Using PBEsol in VASP 6.6.1, we calculated the entropy at 298 K, Young's modulus and mean nearest-neighbour distance of 10 crystals that contain titanium, and the results are listed below.

```
crystal      structure  entropy at 298 K (J/(K·mol of atoms))  Young's modulus (GPa)  mean nearest-neighbour distance (Å)
TiSi3O8           Cmmm                                   10.4                  428.1                                1.794
TiB               Pnma                                   13.7                  459.3                                2.070
TiGa3N4          Pm-3m                                   20.2                  293.1                                2.127
TiCoSi            Pnma                                   22.8                  273.1                                2.369
TiNiSi            Pnma                                   22.3                  279.8                                2.375
Ti4Be3Ru         Im-3m                                   21.6                  213.9                                2.566
Zr3TiNi4Sn4      P-43m                                   30.6                  195.3                                2.595
Ti3RuOs2         P-3m1                                   27.0                  339.7                                2.643
TiTaAl6           Cmmm                                   23.2                  241.3                                2.696
TiInAg2        Heusler                                   41.5                   75.6                                2.833
```

In most cases, the crystals with a larger mean nearest-neighbour distance show a lower Young's modulus. Exceptions exist. Take Ti3RuOs2: its mean nearest-neighbour distance, 2.643 Å, is larger than that of TiCoSi, 2.369 Å. Yet its Young's modulus, 339.7 GPa, is higher than that of TiCoSi, 273.1 GPa.